**Results for films with (001) faces: work function and surface energy**

The table lists the work function and surface energy of 10 films with (001) faces, as calculated with PBE in VASP 6.6.1.

```
crystal,crystal structure,film,work function (eV),surface energy (J/m²)
Fe2NiO3(001),I4/mmm,13.0 Å,4.03,0.16
Sn(001),Cmce,6.5 Å,4.12,0.27
MoSiGe(001),Cmcm,4.6 Å,4.29,1.80
Ga2Co(001),P4/mmm,5.7 Å,4.31,1.12
WSiGe(001),Cmcm,7.0 Å,4.36,1.84
Ta4C5(001),I4/m,8.8 Å,4.54,1.44
Ti2FeS4(001),C2/m,10.5 Å,4.57,0.35
Co(001),fcc,15.8 Å,4.59,2.48
TaNb2(001),Fmmm,7.0 Å,4.60,2.04
TaNbW2(001),C2/c,9.2 Å,4.67,2.72
```

In general, the surface energy is higher where the work function is larger. Not all crystals follow this pattern. For Ti2FeS4(001), the work function is 4.57 eV and thus larger than the 4.29 eV of MoSiGe(001), while the surface energy of Ti2FeS4(001) (0.35 J/m²) is lower than that of MoSiGe(001) (1.80 J/m²). Of the listed crystals, TaNbW2(001) has the highest surface energy, at 2.72 J/m², and Fe2NiO3(001) the lowest, at 0.16 J/m². Among the listed crystals, 3 contain tantalum. Their mean surface energy is 2.07 J/m², compared with 1.15 J/m² for the rest. Although the work function is almost equal for Ti2FeS4(001) (4.57 eV) and Co(001) (4.59 eV), the surface energy differs clearly, at 0.35 J/m² against 2.48 J/m².